Computed minimum direct gap and mean nearest-neighbour distance for crystals of two elements

Calculations with PBE+SOC, carried out in VASP, provide the minimum direct gap and mean nearest-neighbour distance of the 9 crystals of two elements listed in the table below. It should be kept in mind that the mean atomic mass follows from the formula and is therefore not an outcome of the calculations.

| crystal | minimum direct gap (eV) | mean atomic mass (u) | mean nearest-neighbour distance (Å) |
|---|---|---|---|
| ZrO2 (fluorite) | 3.737 | 41.07 | 2.2160 |
| MgS (rock salt) | 3.590 | 28.18 | 2.6116 |
| BAs (zinc blende) | 3.046 | 42.87 | 2.0856 |
| MgTe (wurtzite) | 2.100 | 75.95 | 2.8180 |
| SiGe (Pmm2) | 0.634 | 50.36 | 2.4045 |
| SiGe (Imm2) | 0.427 | 50.36 | 2.4153 |
| SiGe (Amm2) | 0.405 | 50.36 | 2.4044 |
| Cu2O (Pn-3m) | 0.381 | 47.70 | 1.8655 |
| HfC (zinc blende) | 0.224 | 95.25 | 2.1805 |

The minimum direct gap ranges from 0.224 eV for HfC to 3.737 eV for ZrO2. In most cases, a larger minimum direct gap is accompanied by a lower mean atomic mass. The tendency does not hold for MgTe and Cu2O. The minimum direct gap is 2.100 eV for MgTe and 0.381 eV for Cu2O, but the mean atomic mass of MgTe, 75.95 u, is higher than the 47.70 u of Cu2O. The mean minimum direct gap is 0.489 eV for the 3 crystals that contain germanium and 2.180 eV for those that do not.